The table lists minimum direct gaps for 10 crystals of three elements, calculated with DD-RSH-CAM in VASP. Structure relaxation precedes these calculations and uses HSE06. The atomic mass column needs no calculation. Each value derives from the formula.

```
crystal  structure  mean atomic mass (u)  minimum direct gap (eV)
Li6I3N       P-3m1                  43.6                      3.7
Li3NbO4      I-43m                  22.2                      7.1
Sr2SnO4     I4/mmm                  51.1                      6.3
CaWS4       I4_1/a                  58.7                      2.1
YVO4      I4_1/amd                  34.0                      6.1
Li4IN         R-3m                  28.1                      3.4
SrSnO3        R-3c                  50.9                      4.8
SrCaF4      P4/mmm                  33.9                     13.1
NaBF4         Cmcm                  18.3                     16.3
CuBSe2       I-42d                  58.1                      2.6
```

The minimum direct gap is largest for NaBF4, at 16.3 eV, and smallest for CaWS4, at 2.1 eV. Crystals with a higher mean atomic mass tend to have a smaller minimum direct gap. Exceptions exist, among them Sr2SnO4 and Li4IN. The mean atomic mass of Sr2SnO4 is higher (51.1 u versus 28.1 u), while its minimum direct gap is larger (6.3 eV versus 3.4 eV). The mean atomic mass hardly separates YVO4 (34.0 u) from SrCaF4 (33.9 u), yet the minimum direct gap does: 6.1 eV for the first, 13.1 eV for the second.